# Table of outward shift of the neighbours and maximum shift of a host atom: point defects in crystals that contain phosphorus

For 10 point defects in crystals that contain phosphorus, the following table gives the outward shift of the neighbours and maximum shift of a host atom. All values were calculated with GFN1-xTB, using tblite.

| crystal | crystal structure | defect | mean outward shift of neighbours (Å) | max. shift of a host atom (Å) |
|---|---|---|---|---|
| GaInP2 | R3m | P vacancy (next to 1 Ga and 3 In), +1.5% biaxial strain in the (0001) plane, cell of 27 atoms | -0.3 | 0.467 |
| AlP | Imm2 | P-on-Al antisite, −1% biaxial strain in the (110) plane, cell of 32 atoms | 0.0 | 0.291 |
| Al2GaAs2P | P3m1 | P-on-Ga antisite, cell of 24 atoms | 0.1 | 0.238 |
| Al2InP3 | Imm2 | Al-on-In antisite, cell of 30 atoms | -0.2 | 0.224 |
| Al3InP4 | I-42m | In-on-Al antisite (site 2 of 2), cell of 32 atoms | 0.2 | 0.212 |
| Al3As2P | I-4m2 | P-on-Al antisite (next to 4 As), cell of 30 atoms | 0.2 | 0.163 |
| Al3GaAs2P2 | Cm | Al-on-Ga antisite, cell of 32 atoms | -0.1 | 0.074 |
| Al2Ga4As3P3 | Pm | Ga-on-Al antisite (site 2 of 2), cell of 24 atoms | 0.1 | 0.074 |
| GaAlP2 | Cm | Al-on-Ga antisite (site 2 of 2), cell of 32 atoms | -0.1 | 0.071 |
| AlGaInP3 | P3m1 | Al-on-Ga antisite (site 1 of 2), cell of 36 atoms | -0.1 | 0.068 |

Looking down the column for maximum shift of a host atom, we find the largest value for the P vacancy in GaInP2 (0.467 Å) and the smallest for the Al-on-Ga antisite in AlGaInP3 (0.068 Å). In this table, outward shift of the neighbours and maximum shift of a host atom show no clear relation to each other.